# Calculated volume per atom, lattice parameter c and lattice parameter b of crystals of space group P2_1 that contain silicon

Here we collect 8 crystals of space group P2_1 that contain silicon together with their volume per atom, lattice parameter c and lattice parameter b. Every value was calculated with LDA, using SIESTA 5.4.2.

```
crystal    volume per atom (Å³)  c (Å)  b (Å)
NiPdSiGe                  13.66  6.718   5.94
Mg2SiGeN4                 11.08  6.542   5.05
NiPdSi2                   12.39  4.609   4.80
CoPtSi2                   12.24  4.696   4.61
CoPdSi2                   11.95  4.578   4.58
CoIrSi2                   11.80  4.550   4.57
Co2SiGe                   11.05  4.463   4.45
CoNiSi2                   10.56  4.392   4.39
```

Of all the crystals in the table, NiPdSiGe has the largest volume per atom, 13.66 Å³, and CoNiSi2 the smallest, 10.56 Å³. Crystals with a larger volume per atom mostly have a larger lattice parameter b as well. CoPtSi2 and Mg2SiGeN4 go against this. Although CoPtSi2 has the larger volume per atom of the two (12.24 Å³ and 11.08 Å³), its lattice parameter b of 4.61 Å is smaller than the 5.05 Å of Mg2SiGeN4.